The following values of distance to the site's neighbours, change in volume per atom and density of states near the Fermi level for 9 point defects in crystals that contain platinum are calculated, not measured. The calculations used rev-vdW-DF2 as implemented in VASP 6.6.1.

\begin{tabular}{lrrrrr}
\hline
crystal & crystal structure & defect & mean distance to neighbours (Å) & change in volume (\%) & DOS within 0.4 eV of the Fermi level (states/eV per atom) \\
\hline
NbPt2Se6 & P-3m1 & 25\% Bi & 2.8660 & 3.84 & 0.445 \\
Pt2TeSe3 & P3m1 & 16.7\% I & 2.7976 & 4.61 & 0.420 \\
Pt2Se3S & Pm & 25\% Sb & 2.7043 & 6.43 & 0.366 \\
PtTeSe & C2/m & 8.33\% In & 2.7527 & 1.63 & 0.339 \\
ZrPt2Se6 & P-3m1 & I-doped, cell of 36 atoms & 2.7430 & 1.78 & 0.314 \\
Pt3SeS5 & P3m1 & 16.7\% Fe & 2.3327 & -1.54 & 0.300 \\
TiPtS4 & P-3m1 & Ta-doped, cell of 24 atoms & 2.4709 & 1.11 & 0.294 \\
HfPtTe2S2 & Pm & Se-doped, cell of 24 atoms & 2.6220 & 0.93 & 0.241 \\
PtSeS & P3m1 & Sn-doped, cell of 27 atoms & 2.6219 & 6.54 & 0.153 \\
\hline
\end{tabular}

Where the density of states near the Fermi level is higher, the distance to the site's neighbours is usually larger too, although the relation is not strict. Pt3SeS5 with 16.7% Fe and Se-doped HfPtTe2S2 run against this trend. The density of states near the Fermi level of Pt3SeS5 with 16.7% Fe is higher (0.300 states/eV per atom versus 0.241 states/eV per atom), while its distance to the site's neighbours is smaller (2.3327 Å versus 2.6220 Å).